Films with (001) faces that contain oxygen: band gap and ionisation energy

For 15 films with (001) faces that contain oxygen, the table gives the band gap and ionisation energy as calculated with PBEsol in the unnamed code.

\begin{tabular}{lrrrr}
\hline
crystal & crystal structure & film & band gap (eV) & ionisation energy (eV) \\
\hline
Mg5Zn2O7(001) & C2/m & 13.2 Å & 2.025 & 4.526 \\
Li2HIO(001) & Pnma & 9.7 Å & 3.837 & 5.793 \\
La5Bi5S2O18(001) & – & 10 Å, S at the surface & 0.298 & 5.876 \\
LaBiO4(001) & C2/c & 4.1 Å & 1.273 & 5.954 \\
LiAlO2(001) & P4\_12\_12 & 4.7 Å & 3.532 & 6.113 \\
Ag2CO3(001) & P2\_1/m & 14.8 Å & 0.807 & 6.173 \\
TiO2(001) & I4\_1/amd & 21.5 Å & 1.390 & 6.231 \\
ZrHfO4(001) & P-42\_1m & 6.4 Å & 4.025 & 6.404 \\
YGaO3(001) & C2/m & 6.0 Å & 2.180 & 6.418 \\
Hf2SeO3(001) & – & 10 Å, Se at the surface & 2.244 & 6.602 \\
Al2Ga2SiO8(001) & C2/m & 14.9 Å & 1.746 & 6.614 \\
ThGeO4(001) & I4\_1/a & 11.5 Å & 3.755 & 6.786 \\
MoPbO4(001) & I4\_1/a & 12.0 Å & 2.507 & 6.989 \\
MgTaNbO6(001) & P-42\_1m & 9.2 Å & 1.832 & 7.626 \\
ZnMoO4(001) & P2/c & 4.9 Å & 3.239 & 7.837 \\
\hline
\end{tabular}

ZnMoO4(001) has the highest ionisation energy in the table, 7.837 eV, and Mg5Zn2O7(001) the lowest, 4.526 eV. No clear connection between ionisation energy and band gap appears among the crystals listed. Similar ionisation energy does not mean similar band gap. For LiAlO2(001) and TiO2(001) the ionisation energy is 6.113 eV and 6.231 eV, the band gap 3.532 eV and 1.390 eV.